Listed here are the minimum direct gap, ionisation energy and electron affinity of 7 films with (001) faces that contain hydrogen, each value calculated with r2SCAN in GPAW. Before the calculations, the crystal structures had been relaxed with PBEsol.

| crystal | crystal structure | film | minimum direct gap (eV) | ionisation energy (eV) | electron affinity (eV) |
|---|---|---|---|---|---|
| KH(001) | – | 11 Å, K at the surface | 4.07 | 4.027 | 0.41 |
| NaH(001) | rock salt | 7.2 Å | 4.81 | 4.370 | 0.63 |
| CsKH2(001) | – | 11 Å, Cs at the surface | 2.76 | 2.056 | 0.34 |
| RbKH2(001) | – | 11 Å, Rb at the surface | 3.70 | 3.337 | 0.40 |
| NaBH4(001) | P4_2/nmc | 5.8 Å | 6.60 | 7.121 | 0.52 |
| KNaH2(001) | – | 11 Å, Na at the surface | 3.96 | 4.608 | 1.20 |
| Rb2CaH4(001) | I4/mmm | 21.9 Å | 3.64 | 4.238 | 0.60 |

In this table the largest electron affinity belongs to KNaH2(001), with 1.20 eV, and the smallest electron affinity to CsKH2(001), with 0.34 eV. Where the electron affinity is larger, the ionisation energy tends to be higher too.

The tendency does not hold for NaH(001) and NaBH4(001). The electron affinity of NaH(001) is larger (0.63 eV against 0.52 eV), but its ionisation energy (4.370 eV) is lower than that of NaBH4(001) (7.121 eV). For the crystals that contain sodium, 3 in all, the electron affinity averages 0.78 eV, while the others average 0.44 eV.